I calculated the band gaps of 8 crystals that contain lanthanum with PBE0@PBE, using GPAW 26.7.0, and the table lists the results. The structures used here had been relaxed beforehand with PBEsol, not with the method of the calculations themselves. Mean atomic masses are taken from the formula of each crystal. They are not calculated results.

\begin{tabular}{lrrr}
\hline
crystal & structure & band gap (eV) & mean atomic mass (u) \\
\hline
LaAlO3 & R-3c & 6.7 & 43 \\
LaTaO4 & C2/c & 6.6 & 64 \\
KLaO2 & R-3m & 6.2 & 53 \\
KLaSe2 & R-3m & 3.8 & 84 \\
RbLaSe2 & R-3m & 3.7 & 96 \\
NaLaSe2 & R-3m & 3.6 & 80 \\
La2Se3 & P-3m1 & 3.3 & 103 \\
LaNbPb2S3O3 & Pmm2 & 3.3 & 79 \\
\hline
\end{tabular}

The band gap changes direction along the series NaLaSe2 3.6 eV, KLaSe2 3.8 eV, RbLaSe2 3.7 eV, in which only one element moves down its group. A higher mean atomic mass mostly goes with a smaller band gap in this table. RbLaSe2 has a higher mean atomic mass than LaNbPb2S3O3 (96 u against 79 u), yet its band gap is larger: 3.7 eV against 3.3 eV. I compared the 4 crystals that contain selenium with the remainder. Their mean band gap is 3.6 eV, that of the others 5.7 eV.